## Crystals that contain caesium: mean nearest-neighbour distance, band gap and formation energy

For 12 crystals that contain caesium we compute the mean nearest-neighbour distance, band gap and formation energy with PBEsol, using VASP, and collect the results in the table below. We derive the mean atomic mass from the formula alone, not from the calculations.

```
crystal      structure  mean nearest-neighbour distance (Å)  band gap (eV)  mean atomic mass (u)  formation energy (eV/atom)
CsRbGe2Cl6          Pm                                2.542           3.63                  57.6                       -1.36
Cs2ScInH6        Fm-3m                                2.302           0.97                  43.2                       -0.15
Cs2NaLaCl6       Fm-3m                                2.946           4.99                  64.0                       -2.19
Cs2CdCl4        I4/mmm                                2.832           3.14                  74.3                       -1.69
CsKInAgBr6       F-43m                                2.925           0.00                  87.4                       -1.24
CsNb2TlO7       P4/mmm                                2.111           0.00                  57.7                       -2.08
Cs2Pb2Br5Cl       Fmm2                                3.038           1.69                 111.5                       -1.44
Cs2AgBiCl6      P4/mmm                                2.830           0.00                  79.5                       -1.33
CsS3F              R3m                                2.436           1.74                  49.6                       -0.66
CsKZnSe2         P-4m2                                2.908           0.71                  79.1                       -0.55
Cs2CoCuF6        Fm-3m                                2.219           0.00                  50.2                       -2.08
CsRbAgSbI6        P4mm                                3.131           0.00                 120.9                       -0.94
```

CsRbAgSbI6 shows the largest mean nearest-neighbour distance in the table (3.131 Å), while CsNb2TlO7 shows the smallest (2.111 Å). The mean nearest-neighbour distance and the mean atomic mass largely move together: where the mean nearest-neighbour distance is larger, the mean atomic mass is usually higher too. Compare Cs2NaLaCl6 with Cs2AgBiCl6. The mean nearest-neighbour distance of Cs2NaLaCl6 is larger (2.946 Å against 2.830 Å), while its mean atomic mass is lower (64.0 u against 79.5 u).